The table below lists the elastic constant C13, density and Poisson's ratio of 9 crystals that contain oxygen, calculated with SevenNet-l3i5 in SevenNet. Unlike the other columns, the mean atomic mass was not calculated. It is fixed by the formula of each crystal.

| crystal | C13 (GPa) | mean atomic mass (u) | density (g/cm³) | Poisson's ratio |
|---|---|---|---|---|
| LuScAlBiO6 (R3) | 87.5 | 55 | 7.394 | 0.30 |
| LiNb4O5F (P4/mmm) | 70.2 | 43 | 5.426 | 0.36 |
| HfTiMn2O6 (R3) | 96.0 | 43 | 6.061 | 0.35 |
| ZrNbO4 (R-3m) | 219.4 | 41 | 6.209 | 0.37 |
| SrMnTeO6 (P312) | 45.7 | 41 | 4.836 | 0.30 |
| RbO3 (I4/mcm) | 9.3 | 33 | 2.772 | 0.28 |
| ZnCuSi2O6 (R3) | 92.4 | 28 | 5.064 | 0.41 |
| TiO2 (rutile) | 165.3 | 27 | 4.131 | 0.30 |
| KBe2BCl2O3 (R32) | 17.4 | 21 | 2.042 | 0.24 |

There is a general tendency for the Poisson's ratio to rise with the elastic constant C13: a higher elastic constant C13 mostly goes with a higher Poisson's ratio. Compare TiO2 with LiNb4O5F: TiO2 has the higher elastic constant C13 (165.3 GPa against 70.2 GPa) but the lower Poisson's ratio (0.30 against 0.36).